# Substitution energy, change in volume per atom and distance to the site's neighbours in a set of tin-doped crystals

This section reports calculated substitution energy, change in volume per atom and distance to the site's neighbours for 10 tin-doped crystals. All values come from PBEsol calculations carried out in VASP 6.6.1.

<table>
<tr><th>crystal</th><th>crystal structure</th><th>defect</th><th>substitution energy (eV)</th><th>change in volume (%)</th><th>mean distance to neighbours (Å)</th></tr>
<tr><td>GaB3SbAs3</td><td>Pmm2</td><td>Sn-doped, cell of 32 atoms</td><td>1.35</td><td>4.228</td><td>2.692</td></tr>
<tr><td>HfPdSi</td><td>Pnma</td><td>Sn-doped, cell of 24 atoms</td><td>1.50</td><td>2.590</td><td>2.757</td></tr>
<tr><td>AlCo</td><td>CsCl type</td><td>Sn-doped, cell of 32 atoms</td><td>1.82</td><td>2.083</td><td>2.504</td></tr>
<tr><td>AlNi</td><td>CsCl type</td><td>Sn-doped, cell of 32 atoms</td><td>1.41</td><td>1.909</td><td>2.557</td></tr>
<tr><td>CuPd</td><td>CsCl type</td><td>Sn-doped, cell of 32 atoms</td><td>-2.04</td><td>1.838</td><td>2.626</td></tr>
<tr><td>Si7Ge</td><td>Pm</td><td>Sn-doped, cell of 32 atoms</td><td>0.49</td><td>1.445</td><td>2.539</td></tr>
<tr><td>In4AsP3</td><td>R3m</td><td>Sn-doped, cell of 32 atoms</td><td>0.87</td><td>1.019</td><td>2.578</td></tr>
<tr><td>CaLiSb</td><td>P4/nmm</td><td>Sn-doped, +1% biaxial strain in the (001) plane, cell of 24 atoms</td><td>1.33</td><td>0.617</td><td>3.060</td></tr>
<tr><td>GaInN2</td><td>R3m</td><td>Sn-doped, cell of 28 atoms</td><td>0.35</td><td>0.567</td><td>2.070</td></tr>
<tr><td>AlIn5N6</td><td>Cm</td><td>Sn-doped, cell of 36 atoms</td><td>0.25</td><td>0.442</td><td>2.102</td></tr>
</table>

Of the crystals listed, Sn-doped GaB3SbAs3 has the largest change in volume per atom, at 4.228 %, and Sn-doped AlIn5N6 the smallest change in volume per atom, at 0.442 %. There is a general tendency for the change in volume per atom to be larger where the substitution energy is higher, although the pattern is not strict. An exception is Sn-doped CaLiSb compared with Sn-doped CuPd: although the substitution energy of Sn-doped CaLiSb is higher (1.33 eV against -2.04 eV), its change in volume per atom is smaller (0.617 % against 1.838 %). Sn-doped GaB3SbAs3 and Sn-doped CaLiSb have almost the same substitution energy (1.35 eV and 1.33 eV) but a clearly different change in volume per atom (4.228 % and 0.617 %). Defect energies are given for neutral defects, with atoms exchanged with the pure elements.